Here we compare band gap, volume per atom and effective hole mass for 7 crystals that contain oxygen. The values come from calculations with PBE, run in VASP.

```
crystal             band gap (eV)  volume per atom (Å³)  hole mass (mₑ)
LaCuSO (P4/nmm)              1.69                  17.1           0.815
ZnSiO3 (R3c)                 3.40                   8.7           2.041
ZrHf2GeO8 (P-4m2)            1.06                  11.2           1.341
ScAuO2 (R-3m)                1.84                  14.2           0.413
Li3Ta2NbO9 (P-3m1)           1.96                  12.5           1.760
TaAlO4 (Cmmm)                1.86                  10.6           1.711
Hf3SiO8 (C2/m)               2.73                  11.4           2.410
```

There is a tendency here. Crystals with a larger band gap mostly show a larger effective hole mass too. ScAuO2 goes against this. Its band gap is larger than that of ZrHf2GeO8, 1.84 eV against 1.06 eV. Yet its effective hole mass is smaller: 0.413 mₑ against 1.341 mₑ. At the top of the range is ZnSiO3, with the largest band gap: 3.40 eV. At the bottom is ZrHf2GeO8, with 1.06 eV. A similar band gap does not mean a similar effective hole mass. ScAuO2 and TaAlO4 show this: 1.84 eV and 1.86 eV, but 0.413 mₑ and 1.711 mₑ.